Point defects in crystals that contain copper and their calculated distance to the site's neighbours and change in volume per atom

This table covers 10 point defects in crystals that contain copper. For each crystal it gives the distance to the site's neighbours and change in volume per atom. The values come from calculations with PBEsol, run in the unnamed code.

| crystal | crystal structure | defect | mean distance to neighbours (Å) | change in volume (%) |
|---|---|---|---|---|
| KCu4S3 | P4/mmm | Ba-doped, cell of 32 atoms | 3.522 | -0.61 |
| Cu2HgSnTe4 | I-42m | Bi-doped, cell of 32 atoms | 2.961 | 0.93 |
| Cu2ZnSnSe4 | I-42m | Y-doped, cell of 32 atoms | 2.694 | 0.81 |
| Al2Cu | I4/mcm | 6.25% Mg | 2.656 | 1.76 |
| HfCu2P2 | P-3m1 | Ta-doped, cell of 30 atoms | 2.597 | -0.86 |
| Cu | fcc | As-doped, cell of 27 atoms | 2.561 | 1.55 |
| AlCuS2 | I-42d | Ge-doped, cell of 32 atoms | 2.409 | 1.21 |
| Ba2CuO3 | Immm | F-doped, cell of 30 atoms | 2.304 | 1.46 |
| Cu2O | Pn-3m | Na-doped, cell of 24 atoms | 2.111 | 2.59 |
| CaCuO2 | P4/mmm | S-doped, cell of 32 atoms | 2.079 | 4.45 |

As a rule, a larger distance to the site's neighbours goes with a smaller change in volume per atom in this table. Bi-doped Cu2HgSnTe4 and Ta-doped HfCu2P2 form an exception. Bi-doped Cu2HgSnTe4 has the larger distance to the site's neighbours of the two, with 2.961 Å against 2.597 Å. Its change in volume per atom, however, is larger, with 0.93 % against -0.86 %. Likewise, Al2Cu with 6.25% Mg has a larger distance to the site's neighbours than Ge-doped AlCuS2, with 2.656 Å against 2.409 Å. Despite this, the change in volume per atom of Al2Cu with 6.25% Mg is larger than that of Ge-doped AlCuS2, with 1.76 % against 1.21 %.